**Calculated density and maximum zone-centre phonon frequency without LO shift of crystals that contain copper**

The table lists the density and maximum zone-centre phonon frequency without LO shift of 14 crystals that contain copper. We calculate all values with SevenNet-l3i5 in SevenNet 0.13.0.

```
crystal	density (g/cm³)	max. phonon at Γ, no LO shift (cm⁻¹)
Cu2SiO4 (I4_1/amd)	4.69	832
AlCuO2 (P6_3/mmc)	4.97	782
Zn3CuO4 (Cm)	5.46	510
Al3CuIr (P3m1)	7.24	349
LiGa2CuSe4 (I-4)	4.71	333
Al4CuAg (P4/mmm)	4.32	308
Al2Cu5Ag (Amm2)	7.51	283
CuSbS2 (R3m)	4.44	277
CuRu3 (P4/mmm)	11.23	276
CoNi2Cu (F-43m)	9.05	273
MnCu3 (Cu3Au type)	8.11	267
CoCu4Ag (Pm)	9.13	265
CoCu3 (Fm-3m)	9.02	247
CuAgAu2Sn4 (P2/m)	9.51	162
```

A higher maximum zone-centre phonon frequency without LO shift mostly goes with a lower density in this set. The trend does not hold for AlCuO2 and Al4CuAg. Although the maximum zone-centre phonon frequency without LO shift of AlCuO2 is higher (782 cm⁻¹ against 308 cm⁻¹), its density is higher (4.97 g/cm³ against 4.32 g/cm³).

Although the maximum zone-centre phonon frequency without LO shift of CuSbS2 (277 cm⁻¹) is close to that of CuRu3 (276 cm⁻¹), their density differs clearly, at 4.44 g/cm³ and 11.23 g/cm³. For the 3 entries that contain oxygen, the average maximum zone-centre phonon frequency without LO shift comes to 708 cm⁻¹, while the remaining entries average 276 cm⁻¹. Cu2SiO4 has the highest maximum zone-centre phonon frequency without LO shift in the table (832 cm⁻¹), and CuAgAu2Sn4 has the lowest maximum zone-centre phonon frequency without LO shift (162 cm⁻¹).